## Films that contain nitrogen: surface energy, ionisation energy and mean nearest-neighbour distance

For 11 films that contain nitrogen, the surface energy, ionisation energy and mean nearest-neighbour distance shown below come from calculations with PBEsol, run in VASP 6.6.1.

```
crystal            crystal structure    film  surface energy (J/m²)  ionisation energy (eV)  mean nearest-neighbour distance (Å)
ScAl2Ga3N6(10-10)               P31m   9.7 Å                   2.08                    5.99                                1.879
ScGaInN3(11-20)                 P3m1   6.3 Å                   1.86                    4.56                                2.035
AlN(001)                   rock salt  10.1 Å                   1.55                    4.85                                2.012
HfTiRuN3(010)                   Imm2   8.3 Å                   1.41                    3.69                                2.034
Sc4InN5(110)                  I4/mmm   4.5 Å                   1.19                    3.75                                2.138
ScAlN2(010)                     Pmmn   6.5 Å                   1.19                    4.03                                2.076
Sc3In2N5(010)                   Immm   4.5 Å                   1.07                    4.01                                2.179
TaNO(110)                       C2/m   7.4 Å                   0.89                    6.51                                1.897
Al3SbPN(010)                      Cm   5.4 Å                   0.80                    5.05                                2.086
Ga2AsN(100)                   Pmn2_1   3.6 Å                   0.53                    5.53                                1.991
AlGaPN(11-20)                   P3m1   8.6 Å                   0.39                    4.99                                1.998
```

TaNO(110) tops the list for ionisation energy with 6.51 eV, while HfTiRuN3(010) comes last with 3.69 eV. As a rule, the mean nearest-neighbour distance falls as the ionisation energy rises in this table. Not every pair fits. With an ionisation energy of 5.05 eV, Al3SbPN(010) is ahead of HfTiRuN3(010) at 3.69 eV, but its mean nearest-neighbour distance of 2.086 Å is larger than the 2.034 Å of HfTiRuN3(010). Among the 3 crystals that contain indium, the mean ionisation energy is 4.11 eV. For all the others it is 5.08 eV.